**Crystals that contain vanadium: mean nearest-neighbour distance and density**

In this section we look at 11 crystals that contain vanadium, whose mean nearest-neighbour distance and density were calculated with rev-vdW-DF2 in Quantum ESPRESSO and are given in the table below. Unlike the other columns, the mean atomic mass is not calculated but simply read off from the formula.

\begin{tabular}{lrrrr}
\hline
crystal & structure & mean nearest-neighbour distance (Å) & density (g/cm³) & mean atomic mass (u) \\
\hline
VWMo2Te8 & Pmm2 & 2.7189 & 7.889 & 120.62 \\
VMo3Te6S2 & Pmm2 & 2.6034 & 6.822 & 97.38 \\
V3Sb & Pm-3n & 2.5212 & 7.761 & 68.65 \\
VMoP2Cl2 & P-6m2 & 2.4735 & 4.591 & 46.62 \\
VSe2 & CdI2 type & 2.4728 & 5.922 & 69.63 \\
VWMo2S8 & Pmm2 & 2.3875 & 5.354 & 56.93 \\
V2ReWS8 & Pmm2 & 2.3585 & 5.834 & 60.70 \\
VS2 & CdI2 type & 2.3444 & 3.811 & 38.35 \\
YVS6 & Pm & 2.2942 & 3.466 & 41.53 \\
VGeSnC & P3m1 & 2.1988 & 5.884 & 63.57 \\
VN & rock salt & 2.0505 & 6.255 & 32.47 \\
\hline
\end{tabular}

The mean nearest-neighbour distance ranges from 2.0505 Å for VN up to 2.7189 Å for VWMo2Te8. The table suggests that the mean nearest-neighbour distance generally follows the mean atomic mass: crystals whose mean atomic mass is higher mostly have a mean nearest-neighbour distance that is larger too. VGeSnC is one case that doesn't fit. Its mean atomic mass of 63.57 u is higher than the 46.62 u of VMoP2Cl2. Its mean nearest-neighbour distance of 2.1988 Å is smaller than the 2.4735 Å of VMoP2Cl2.